For 13 crystals that contain sulfur, the table gives the volume per atom, effective electron mass and effective hole mass as calculated with PBE+D3(BJ) in VASP 6.6.1. Mean atomic masses are given by the formula of each crystal and are not calculated results.

```
crystal,structure,volume per atom (Å³),electron mass (mₑ),hole mass (mₑ),mean atomic mass (u)
In4TeSe2S,Pm,30.3,0.09,0.14,97.11
AlGaTl2Se3S,P3m1,26.3,0.07,0.12,96.80
Bi2Sb2Se3S3,Cm,25.9,0.21,0.54,99.46
Ga8Te2Se5S,Pm,25.7,0.12,0.20,77.49
Sn3SeS5,R3,23.1,0.36,0.75,66.16
HfSn2S6,R-3,22.5,0.49,0.55,67.59
ZrHfSn2S8,P3m1,22.3,0.63,0.83,63.63
Zr5SeS9,P3m1,22.0,0.57,0.31,54.91
GaS,P6_3mc,21.4,0.46,0.39,50.89
GaS,R3m,21.4,0.43,0.40,50.89
Mo2TeSe2S,P3m1,20.1,0.59,1.00,84.92
TaReMo2S8,Imm2,17.5,0.76,0.71,67.96
WMoS4,P-6m2,17.3,0.55,0.67,68.01
```

No crystal here exceeds In4TeSe2S in volume per atom, and none falls below WMoS4. The effective electron mass and the volume per atom mostly move in opposite directions: crystals with a larger effective electron mass usually show a smaller volume per atom. The tendency does not hold for ZrHfSn2S8 and WMoS4. Although ZrHfSn2S8 has a larger effective electron mass (0.63 mₑ, compared with 0.55 mₑ), its volume per atom is larger: 22.3 Å³ against 17.3 Å³. HfSn2S6 and GaS (R3m) form a second exception: HfSn2S6 has the larger effective electron mass (0.49 mₑ against 0.43 mₑ), yet its volume per atom is larger (22.5 Å³ against 21.4 Å³). Among the crystals, 3 contain molybdenum. Their volumes per atom average 18.3 Å³, those of the others 24.1 Å³.

These calculations leave open whether all the crystals can be made, and a number of them exist only on paper.